## Data set on silicon vacancies, with defect formation energy and outward shift of the neighbours

For 8 silicon vacancies, defect formation energy and outward shift of the neighbours were calculated with PBEsol in GPAW and are given in the table.

| crystal | crystal structure | defect | defect formation energy (eV) | mean outward shift of neighbours (Å) |
|---|---|---|---|---|
| W2MoSi6 | C222 | Si vacancy (next to 3 Mo, 5 Si and 2 W), cell of 35 atoms | 1.36 | −0.059 |
| Li2Ga2SiGe | P-4m2 | Si vacancy, cell of 23 atoms | 1.40 | 0.114 |
| Ti4Si3Ge | P2/m | Si vacancy (site 2 of 3), cell of 31 atoms | 2.36 | −0.018 |
| Si3Ge | Cm | Si vacancy (site 7 of 9), cell of 23 atoms | 2.41 | −0.143 |
| SiC | I4/mmm | Si vacancy, +2% biaxial strain in the (001) plane, cell of 31 atoms | 2.46 | 0.098 |
| Si2Ge | Cm | Si vacancy (site 6 of 8), cell of 23 atoms | 2.65 | −0.167 |
| Si7Ge5 | Cm | Si vacancy (site 4 of 7), cell of 23 atoms | 2.76 | −0.148 |
| SiGe | Imm2 | Si vacancy (site 4 of 5), cell of 29 atoms | 3.07 | −0.259 |

The outward shift of the neighbours ranged from −0.259 Å for the Si vacancy in SiGe to 0.114 Å for the Si vacancy in Li2Ga2SiGe. On the whole, a larger outward shift of the neighbours went with a lower defect formation energy in this table. Against this tendency, the Si vacancy in SiC had a larger outward shift of the neighbours than the Si vacancy in W2MoSi6 (0.098 Å and −0.059 Å) but a higher defect formation energy (2.46 eV and 1.36 eV).

The energies listed are for neutral defects, where atoms were exchanged with the pure elements.